**Films that contain tin: work function, density of states near the Fermi level and mean nearest-neighbour distance**

This table covers 8 films that contain tin and gives work function, density of states near the Fermi level and mean nearest-neighbour distance for each. The values come from revPBE calculations run in SIESTA 5.4.2.

| crystal | crystal structure | film | work function (eV) | DOS within 0.2 eV of the Fermi level (states/eV per atom) | mean nearest-neighbour distance (Å) |
|---|---|---|---|---|---|
| Ti3Sn3S2O10(010) | – | 10 Å, S at the surface | 5.6 | 0.1 | 2.06 |
| Ti3Sn3Se2O10(010) | – | 10 Å, Se at the surface | 5.5 | 0.2 | 2.07 |
| Cu2AgSn(010) | P2_1/m | 6.7 Å | 4.2 | 0.3 | 2.72 |
| SnSb(0001) | – | 7 Å, Sn at the surface | 4.2 | 0.8 | 2.94 |
| Pt3SnSb2(10-10) | – | 11 Å, Sn at the surface | 4.0 | 0.5 | 2.77 |
| AuSn4(001) | Ccce | 13.3 Å | 4.0 | 0.6 | 2.89 |
| PdSn4(110) | Ccce | 8.6 Å | 3.9 | 0.5 | 2.78 |
| Y2AlSi2Sn(010) | C2/m | 8.3 Å | 3.3 | 0.4 | 2.76 |

Sort the rows by mean nearest-neighbour distance, and the density of states near the Fermi level mostly rises along with it. At the top for density of states near the Fermi level stands SnSb(0001), with 0.8 states/eV per atom. At the bottom stands Ti3Sn3S2O10(010), with 0.1 states/eV per atom.